### Data for crystals with the zinc-blende structure: calculated band gap, volume per atom and density

The following data cover 12 crystals with the zinc-blende structure. For each, the table gives the band gap, volume per atom and density, calculated with HSE06 in the unnamed plane-wave code.

```
crystal	band gap (eV)	volume per atom (Å³)	density (g/cm³)
AlN	4.55	10.40	3.27
MgSe	3.60	26.38	3.25
GeC	2.38	11.86	5.93
ZnSe	2.33	23.16	5.17
AlSb	1.77	29.35	4.21
CdSe	1.47	28.99	5.48
InP	1.37	25.69	4.71
SiGe	1.09	21.38	3.91
HgS	0.38	25.94	7.45
GeSn	0.00	28.77	5.52
PdGe	0.00	21.73	6.84
InBi	0.00	38.38	7.00
```

The density and the band gap tend to run in opposite directions here. Where the density is higher, the band gap is mostly smaller. GeC and SiGe show an exception. The density is higher for GeC (5.93 g/cm³, against 3.91 g/cm³ for SiGe), yet the band gap of GeC is larger: 2.38 eV against 1.09 eV.